Values: density, mean nearest-neighbour distance and density of states near the Fermi level of 12 crystals that contain phosphorus, obtained from PBE calculations run in the unnamed plane-wave code. Unlike the other columns, the mean atomic mass is fixed by the formula.

| crystal | structure | mean atomic mass (u) | density (g/cm³) | mean nearest-neighbour distance (Å) | DOS within 0.2 eV of the Fermi level (states/eV per atom) |
|---|---|---|---|---|---|
| TaNb2P3 | Amm2 | 76.61 | 8.0 | 2.54 | 0.207 |
| ZrPtP2 | P4/nmm | 87.06 | 8.9 | 2.64 | 0.493 |
| NbMnP2 | P-3m1 | 52.45 | 6.0 | 2.40 | 0.574 |
| Pd8PI | P-4 | 100.92 | 10.1 | 2.41 | 0.481 |
| LaPd2P2 | I4/mmm | 82.74 | 7.7 | 2.55 | 0.312 |
| LaY4P5 | R-3m | 64.94 | 4.5 | 2.86 | 0.112 |
| Ru2SbP | Pmn2_1 | 88.72 | 9.3 | 2.49 | 0.547 |
| Mn4P | Pm-3m | 50.15 | 5.2 | 2.33 | 0.845 |
| ZnRuBiP | R3m | 101.60 | 8.4 | 2.53 | 0.532 |
| Zn3P2 | Pn-3m | 51.62 | 4.6 | 2.47 | 0.131 |
| Sr4Al2PN | Amm2 | 56.18 | 3.2 | 2.78 | 0.468 |
| ZnGeP2 | R3m | 49.99 | 4.0 | 2.34 | 0.128 |

Where the density is higher, the mean atomic mass tends to be higher too. Mn4P goes against this: its density is higher than that of Sr4Al2PN (5.2 g/cm³ against 3.2 g/cm³), yet its mean atomic mass is lower (50.15 u against 56.18 u). The lower density of Sr4Al2PN comes from its larger volume per atom, 29.337 Å³ against 16.019 Å³ for Mn4P. This outweighs its heavier atoms. At the extremes of density stand Pd8PI with 10.1 g/cm³ and Sr4Al2PN with 3.2 g/cm³.